Calculated density, formation energy and volume per atom for crystals of three elements

These 11 crystals of three elements are listed with their density, formation energy and volume per atom, which we calculated with PET-MAD-S 1.6 in UPET. The mean atomic mass column comes from the formula alone, not from the calculations.

| crystal | mean atomic mass (u) | density (g/cm³) | formation energy (eV/atom) | volume per atom (Å³) |
|---|---|---|---|---|
| Al5InN6 (Pm) | 27.8 | 4.11 | -1.332 | 11.23 |
| NaMgF3 (cubic perovskite) | 20.9 | 2.95 | -3.489 | 11.73 |
| SiGe2C2 (R3m) | 39.5 | 4.98 | 0.800 | 13.17 |
| NbMoAs2 (P2_1/m) | 84.7 | 8.19 | -0.496 | 17.16 |
| ZnSiCl6 (P-3) | 38.3 | 2.76 | -1.167 | 23.00 |
| Si2Ge3Sn (C222) | 65.5 | 4.60 | 0.054 | 23.63 |
| Al3GaSb4 (P-43m) | 79.7 | 4.50 | -0.251 | 29.42 |
| Tl3AsSe3 (R3m) | 132.1 | 7.20 | -0.391 | 30.47 |
| AlInTe2 (I4/mcm) | 99.3 | 5.24 | -0.480 | 31.45 |
| Mg3CdTe4 (P-4m2) | 87.0 | 4.24 | -0.961 | 34.07 |
| Cd2Hg5Te7 (R3m) | 151.5 | 7.10 | -0.317 | 35.45 |

Crystals with a higher density tend to have a higher mean atomic mass as well, though not in every case. Take SiGe2C2 and Mg3CdTe4: the density is higher for SiGe2C2 (4.98 g/cm³ against 4.24 g/cm³), but the mean atomic mass is lower (39.5 u against 87.0 u). Compared with SiGe2C2, Mg3CdTe4 has heavier atoms but a lower density. Each atom in Mg3CdTe4 takes up 34.07 Å³, against 13.17 Å³ in SiGe2C2. With density equal to mean atomic mass over volume per atom, the larger volume explains the result. NbMoAs2 and AlInTe2 break the trend too: NbMoAs2 has the higher density, 8.19 g/cm³ against 5.24 g/cm³, yet its mean atomic mass is lower, 84.7 u against 99.3 u. Why is AlInTe2 less dense than NbMoAs2 when its atoms are heavier? Density is mean atomic mass over volume per atom. The volume per atom of AlInTe2 is 31.45 Å³, against 17.16 Å³ for NbMoAs2, and that more than cancels the extra mass. NbMoAs2 has the highest density in the table, 8.19 g/cm³, while ZnSiCl6 has the lowest, 2.76 g/cm³.